## Maximum shift of a host atom, outward shift of the neighbours and defect formation energy of point defects in crystals that contain tellurium

We calculated the maximum shift of a host atom, outward shift of the neighbours and defect formation energy of 8 point defects in crystals that contain tellurium at the PET-MAD-S 1.6+D3(BJ) level with UPET 0.3.1. The values are listed in the table below.

```
crystal      crystal structure                                                   defect  max. shift of a host atom (Å)  mean outward shift of neighbours (Å)  defect formation energy (eV)
Mo4Te2Se3S3                 Pm               Mo vacancy (site 1 of 4), cell of 23 atoms                            0.5                                  0.05                           5.1
Ga8Te2Se5S                  Pm               Se vacancy (site 2 of 5), cell of 31 atoms                            0.4                                 -0.14                           3.6
Cd5HgTe6                  P3m1        Te-on-Cd antisite (site 2 of 5), cell of 36 atoms                            0.4                                  0.15                           2.5
Sb2Te2S                     P1         Sb-on-S antisite (site 1 of 3), cell of 30 atoms                            0.2                                 -0.04                           0.5
WMoTeSe3                  P3m1                      Te-on-Mo antisite, cell of 24 atoms                            0.2                                  0.15                           4.9
B2Te5                     I4/m                              B vacancy, cell of 27 atoms                            0.1                                  0.14                           1.0
Sb4Te3S3                     –  Sb-on-S antisite (6-fold site), sheet, cell of 20 atoms                            0.1                                  0.05                           1.3
BiSbTe3                     Cm        Bi-on-Sb antisite (site 3 of 3), cell of 30 atoms                            0.1                                  0.05                          -0.3
```

- The values of defect formation energy span the interval between -0.3 eV, for the Bi-on-Sb antisite in BiSbTe3, and 5.1 eV, for the Mo vacancy in Mo4Te2Se3S3.
- There is a broad tendency for the defect formation energy to increase with the maximum shift of a host atom: entries with a larger maximum shift of a host atom mostly show a higher defect formation energy.
- The Te-on-Cd antisite in Cd5HgTe6 and the Te-on-Mo antisite in WMoTeSe3 provide a counterexample. The maximum shift of a host atom of the Te-on-Cd antisite in Cd5HgTe6 is larger (0.4 Å against 0.2 Å), but the defect formation energy of the Te-on-Cd antisite in Cd5HgTe6 is lower (2.5 eV against 4.9 eV).

Only neutral defects were treated, with the pure elements taken as the source and sink of exchanged atoms.